# Computed distance to the site's neighbours, change in volume per atom and substitution energy for a set of tantalum-doped crystals

This table contains 6 tantalum-doped crystals. Their distance to the site's neighbours, change in volume per atom and substitution energy were not taken from experiment but calculated with LDA in Quantum ESPRESSO 7.5.

```
crystal  crystal structure                      defect  mean distance to neighbours (Å)  change in volume (%)  substitution energy (eV)
TiSiO4                Cmmm  Ta-doped, cell of 24 atoms                            1.961                   1.9                     0.814
WMoO6                 P4mm  Ta-doped, cell of 32 atoms                            1.962                   0.9                    -0.511
NaNbO3                 R3c  Ta-doped, cell of 40 atoms                            1.975                   0.0                    -0.653
HfTiC2                R-3m  Ta-doped, cell of 28 atoms                            2.191                   0.6                    -0.176
HfN              rock salt  Ta-doped, cell of 32 atoms                            2.234                  -0.5                     1.690
WMoSe4               P-6m2  Ta-doped, cell of 24 atoms                            2.533                   0.2                    -0.250
```

Crystals with a larger distance to the site's neighbours tend to have a smaller change in volume per atom. One deviation is found for Ta-doped HfTiC2 and Ta-doped NaNbO3. The distance to the site's neighbours is 2.191 Å for Ta-doped HfTiC2 and 1.975 Å for Ta-doped NaNbO3, while the change in volume per atom is 0.6 % and 0.0 %, so the change in volume per atom of Ta-doped HfTiC2 is larger despite its larger distance to the site's neighbours. Of all entries, Ta-doped TiSiO4 has the largest change in volume per atom, at 1.9 %, and Ta-doped HfN the smallest, at -0.5 %. All defects are treated as neutral. Their energies refer to atoms exchanged with the pure elements.